# Computed work function and density of states near the Fermi level for sheets that contain tin

The following table contains the work function and density of states near the Fermi level of 9 sheets that contain tin. These values were obtained by calculation with LDA, run in SIESTA 5.4.2. Prior to these calculations, PBE+D3(BJ) had been used to relax the crystal structures.

```
crystal            form  work function (eV)  DOS within 0.2 eV of the Fermi level (states/eV per atom)
HfSnSe2S2      2 layers               6.133                                                      0.182
ZrSnSe2S2      2 layers               6.214                                                      0.190
TiSnSe4    single layer               5.911                                                      0.213
ZrTaSnS6       2 layers               5.872                                                      0.244
HfSnSe4        2 layers               6.162                                                      0.250
ZrSnSe4        3 layers               6.122                                                      0.265
TiSn2Se6       2 layers               5.904                                                      0.283
Ta2SnSe6   single layer               5.558                                                      0.325
VSnSe4         2 layers               5.739                                                      0.493
```

On the whole, where the density of states near the Fermi level was higher, the work function was smaller. This tendency did not hold for HfSnSe4 and TiSnSe4. Although HfSnSe4 had the higher density of states near the Fermi level (0.250 states/eV per atom against 0.213 states/eV per atom), its work function of 6.162 eV was larger than the 5.911 eV of TiSnSe4.

Another such case was found for ZrSnSe4 and ZrTaSnS6. Of the two, ZrSnSe4 had the higher density of states near the Fermi level, at 0.265 states/eV per atom compared with 0.244 states/eV per atom for ZrTaSnS6, but its work function was larger, at 6.122 eV against 5.872 eV. The work function ranged from 5.558 eV for Ta2SnSe6 to 6.214 eV for ZrSnSe2S2.